LDA calculations in VASP supplied the density, volume per atom and density of states near the Fermi level of the 13 crystals that contain nickel in the following table.

```
crystal     structure  density (g/cm³)  volume per atom (Å³)  DOS within 0.2 eV of the Fermi level (states/eV per atom)
Fe2CoNiB2        Fmm2              8.4                   8.2                                                      1.134
NiSn        NiAs type              9.0                  16.3                                                      0.509
MnFeCo3Ni3       Pmmm              9.6                  10.1                                                      1.294
Ti3NiSi4           Pm              4.8                  13.5                                                      0.486
HfNi5           F-43m             11.3                  11.5                                                      1.058
NiRu             C2/m             11.4                  11.7                                                      1.112
Sc2Ni2Sn       P4/mbm              6.8                  15.9                                                      0.669
NiCuAgSn        F-43m             10.1                  14.4                                                      0.373
Ni4N            Pm-3m              8.6                   9.6                                                      1.550
Ni2Cu5           R-3m              9.7                  10.6                                                      0.523
Co2NiGe6        P-3m1              7.9                  14.3                                                      0.299
MnNiP           P-62m              7.5                  10.6                                                      0.760
InNiCu           P3m1              9.8                  13.4                                                      0.449
```

Of the crystals in the table, Ni4N has the highest density of states near the Fermi level, at 1.550 states/eV per atom, and Co2NiGe6 the lowest, at 0.299 states/eV per atom. On the whole, the volume per atom is smaller where the density of states near the Fermi level is higher. A departure from this is found for Sc2Ni2Sn and InNiCu. Although the density of states near the Fermi level of Sc2Ni2Sn is higher (0.669 states/eV per atom versus 0.449 states/eV per atom), its volume per atom is larger (15.9 Å³ versus 13.4 Å³). A mean density of states near the Fermi level of 0.448 states/eV per atom is found for the 3 crystals that contain copper, and of 0.887 states/eV per atom for the rest. The density of states near the Fermi level hardly separates Fe2CoNiB2 (1.134 states/eV per atom) from NiRu (1.112 states/eV per atom), yet the volume per atom does, at 8.2 Å³ and 11.7 Å³.